The table gives minimum direct gaps of 10 crystals of four elements. These are calculated values, obtained with r2SCAN+D3(BJ)-ATM in the unnamed code. All geometries come from a prior relaxation with PBEsol. The mean atomic mass is not a calculated result. It follows from the formula.

| crystal | structure | minimum direct gap (eV) | mean atomic mass (u) |
|---|---|---|---|
| AlAsN2O | Cc | 3.780 | 29.2 |
| Sc2GaInO6 | R3 | 4.580 | 37.0 |
| Zn3CdSn2O8 | Pm | 1.303 | 48.1 |
| ZrHf2Ge3N8 | P1 | 2.740 | 55.6 |
| NaLiGa2Se4 | C222_1 | 2.462 | 60.7 |
| BaScIO2 | Cmcm | 3.587 | 68.2 |
| V2AlGaSe8 | C2 | 0.370 | 69.2 |
| AlGa2In2As5 | R3m | 0.423 | 77.1 |
| SrCaAsI | Pmm2 | 1.472 | 82.4 |
| ZnHgSeS | R3m | 0.269 | 94.3 |

Sc2GaInO6 has the largest minimum direct gap in the table, at 4.580 eV. ZnHgSeS has the smallest, at 0.269 eV. Sorting by mean atomic mass roughly reverses the order by minimum direct gap. A higher mean atomic mass mostly means a smaller minimum direct gap. BaScIO2 and Zn3CdSn2O8 do not fit. With 68.2 u against 48.1 u, BaScIO2 has the higher mean atomic mass. Its minimum direct gap, 3.587 eV, is nonetheless larger than that of Zn3CdSn2O8, 1.303 eV. Mean minimum direct gap: 3.312 eV for the 4 crystals that contain oxygen, 1.289 eV for the rest. A similar mean atomic mass does not mean a similar minimum direct gap. BaScIO2 and V2AlGaSe8 show 68.2 u and 69.2 u, but 3.587 eV and 0.370 eV.